**Degree of spin polarisation near the Fermi level and maximum atomic spin moment of crystals that contain titanium**

Calculations with WC, run in Quantum ESPRESSO 7.5, supplied the degree of spin polarisation near the Fermi level and maximum atomic spin moment of the 8 crystals that contain titanium collected in the table below. These calculations started from structures already relaxed with PBE. The mean atomic mass listed in the table is not a result of the calculations. It follows directly from the chemical formula.

\begin{tabular}{lrrrr}
\hline
crystal & structure & degree of spin polarisation (\%) & max. spin moment of an atom (μB) & mean atomic mass (u) \\
\hline
HfTiCr2N4 & P2/m & 66 & 2.03 & 48 \\
Ti4CrN5 & R-3m & 2 & 1.96 & 31 \\
KTiS2 & R-3m & 62 & 0.71 & 38 \\
BaLiTiH6 & F-43m & 100 & 0.55 & 22 \\
TiBeCdPb2 & P4/nmm & 15 & 0.42 & 117 \\
TiNbO4 & P-4m2 & 86 & 0.36 & 34 \\
TiAlNiCu & P4mm & 12 & 0.35 & 49 \\
LiTiPbH6 & F-43m & 53 & 0.21 & 30 \\
\hline
\end{tabular}

The degree of spin polarisation near the Fermi level and the maximum atomic spin moment show no clear connection in this table. Of all the crystals listed, HfTiCr2N4 has the largest maximum atomic spin moment, namely 2.03 μB, and LiTiPbH6 the smallest, namely 0.21 μB.